Calculated defect formation energy, maximum shift of a host atom and outward shift of the neighbours across indium vacancies

The defect formation energy, maximum shift of a host atom and outward shift of the neighbours of 13 indium vacancies fill the table below. None of these numbers is measured. UPET computes them all with PET-OMat-S.

| crystal | crystal structure | defect | defect formation energy (eV) | max. shift of a host atom (Å) | mean outward shift of neighbours (Å) |
|---|---|---|---|---|---|
| In2CdS4 | spinel | In vacancy, cell of 27 atoms | 4.8 | 0.984 | 0.5 |
| GaInO3 | R32 | In vacancy, cell of 39 atoms | 7.4 | 0.401 | 0.2 |
| GaIn2N3 | P3m1 | In vacancy (site 1 of 4), cell of 35 atoms | 5.7 | 0.211 | 0.2 |
| InPd5As | P4/mmm | In vacancy, cell of 27 atoms | 3.1 | 0.041 | 0.0 |
| In3Te4 | Fd-3m | In vacancy (4-fold site), cell of 27 atoms | 0.2 | 0.220 | -0.1 |
| GaIn6P7 | R3m | In vacancy (site 2 of 6), cell of 41 atoms | 3.9 | 0.302 | -0.2 |
| Al2In3As2P3 | R3m | In vacancy (site 1 of 3), cell of 29 atoms | 3.5 | 0.398 | -0.3 |
| GaIn2As2P | Cm | In vacancy (next to 3 As and 1 P), cell of 35 atoms | 3.1 | 0.378 | -0.3 |
| GaIn3As4 | P-43m | In vacancy, cell of 31 atoms | 2.9 | 0.320 | -0.3 |
| Al5In3Sb8 | Pm | In vacancy (site 3 of 3), cell of 31 atoms | 2.0 | 0.467 | -0.4 |
| GaInAsP | P3m1 | In vacancy (next to 4 As), cell of 35 atoms | 2.4 | 0.446 | -0.4 |
| GaIn3As3P | Pmm2 | In vacancy (next to 4 As), cell of 31 atoms | 2.9 | 0.508 | -0.4 |
| GaIn5Se6 | – | In vacancy (site 4 of 5), sheet, cell of 35 atoms | 1.8 | 1.010 | -0.7 |

Crystals with a higher defect formation energy mostly have a larger outward shift of the neighbours as well. The trend does not hold for the In vacancy in GaIn3As3P and the In vacancy in In3Te4. The defect formation energy of the In vacancy in GaIn3As3P (2.9 eV) exceeds that of the In vacancy in In3Te4 (0.2 eV), while the outward shift of the neighbours of the In vacancy in GaIn3As3P (-0.4 Å) is smaller than the -0.1 Å of the In vacancy in In3Te4. No crystal here has a defect formation energy above that of the In vacancy in GaInO3, 7.4 eV, and none falls below that of the In vacancy in In3Te4, 0.2 eV.

The defect energies apply to neutral defects and count atoms as exchanged with the pure elements.